# Crystals that contain iridium and their computed minimum optical phonon frequency and heat capacity at 300 K

The table below lists minimum optical phonon frequency and heat capacity at 300 K for 12 crystals that contain iridium, all calculated with PBEsol in VASP.

| crystal | min. optical phonon at Γ (cm⁻¹) | isobaric heat capacity at 300 K (J/(K·mol of atoms)) |
|---|---|---|
| PtIrSi (half-Heusler) | 188 | 22.82 |
| TiIrSb (half-Heusler) | 195 | 23.47 |
| IrSbTe (P2_13) | 91 | 23.95 |
| VIr3 (Cu3Au type) | 124 | 24.34 |
| IrO2 (rutile) | 172 | 17.56 |
| LaIrSi3 (I4mm) | 115 | 22.81 |
| LiIn2Ir (Heusler) | 128 | 24.12 |
| PtIr (P4/mmm) | 141 | 25.41 |
| TiAlCuIr (F-43m) | 110 | 23.90 |
| NbRhIr2 (P4/mmm) | 141 | 24.20 |
| TaCo2Ir (P4/mmm) | 127 | 24.21 |
| IrSbS (P2_13) | 106 | 22.74 |

At one end of the heat capacity at 300 K range we find PtIr with 25.41 J/(K·mol of atoms), and at the other end IrO2 with 17.56 J/(K·mol of atoms). There is no obvious pattern linking the heat capacity at 300 K to the minimum optical phonon frequency in these results. PtIrSi and LaIrSi3 have nearly the same heat capacity at 300 K (22.82 J/(K·mol of atoms) and 22.81 J/(K·mol of atoms)), but clearly different minimum optical phonon frequencies: 188 cm⁻¹ against 115 cm⁻¹.